# Computed values of density and volume per atom in crystals that contain silver

The workflow computed density and volume per atom for 8 crystals that contain silver. It used PBE as the method and VASP as the program. The results are collected in the following table. The chemical formula alone gives the mean atomic mass. It is listed for reference, not as a calculated result.

```
crystal      structure  density (g/cm³)  mean atomic mass (u)  volume per atom (Å³)
TaAg3            Fm-3m            11.97                   126                  17.5
AgPtRu4         P4/mmm            10.63                   118                  18.4
Ag8SnSe6        Pmn2_1             6.70                    97                  24.1
Cs2Ag2I3Cl3       Fmm2             4.27                    97                  37.7
TiAg3             Imm2             8.76                    93                  17.6
Ag6SeC           P-6m2             8.35                    92                  18.3
Ag2P2Te3S3          Cm             4.38                    76                  28.7
Al5Cu3AgAu          Cm             6.74                    63                  15.5
```

Crystals with a higher density mostly have a smaller volume per atom. Compare AgPtRu4 with Al5Cu3AgAu. The density is 10.63 g/cm³ for AgPtRu4 and 6.74 g/cm³ for Al5Cu3AgAu, so it is higher for AgPtRu4. The volume per atom is 18.4 Å³ for AgPtRu4 and 15.5 Å³ for Al5Cu3AgAu, which is larger for AgPtRu4. AgPtRu4 is the denser of the two crystals. Its volume per atom is larger than that of Al5Cu3AgAu. Its atoms, however, are heavier on average, at 118 u compared with 63 u. The highest density in the table is that of TaAg3, 11.97 g/cm³. The lowest is that of Cs2Ag2I3Cl3, 4.27 g/cm³.